Crystals of space group R3m that contain antimony: lattice parameter a and formation energy

For 7 crystals of space group R3m that contain antimony, the lattice parameter a and formation energy were calculated with PBE+D3 in SIESTA 5.4.2 and are given in the table.

| crystal | a (Å) | formation energy (eV/atom) |
|---|---|---|
| Ga2In3Sb3As2 | 4.4419 | −0.139 |
| BiSbTe3 | 4.4111 | −0.196 |
| Al2In3Sb3As2 | 4.4250 | −0.171 |
| Sb2TeSeS | 4.1434 | −0.260 |
| SnPbSb2 | 4.5165 | 0.121 |
| Al2GaIn2Sb5 | 4.5014 | −0.137 |
| BiSbTe2Se | 4.3349 | −0.245 |

Sorted by formation energy, the crystals stand in exactly the same order as sorted by lattice parameter a.